The following 8 point defects in crystals that contain selenium were calculated with PET-OMAD-S in UPET, and the table reports their distance to the site's neighbours and change in volume per atom.

```
crystal	crystal structure	defect	mean distance to neighbours (Å)	change in volume (%)
Zn2TeSe	P3m1	5.56% Al	2.5568	0.4
Cd3Se2S	P-3m1	As-doped, cell of 24 atoms	2.7488	0.9
Li2CdGeSe4	I-42m	Zn-doped, cell of 40 atoms	2.4731	-1.2
MgZn2Te2Se	Cm	16.7% Cl	2.9346	2.0
Bi2SeO2	I4/mmm	25% In	2.2220	4.1
CdPbSe2	R-3m	In-doped, cell of 28 atoms	2.8761	-1.2
NiTeSe	P3m1	Cl-doped, cell of 27 atoms	2.3809	-0.7
Ni3Se4	C2/m	25% S	2.3397	-3.8
```

No clear relation between the change in volume per atom and the distance to the site's neighbours is apparent in this table. The distance to the site's neighbours is largest for MgZn2Te2Se with 16.7% Cl and smallest for Bi2SeO2 with 25% In, with values of 2.9346 Å and 2.2220 Å respectively.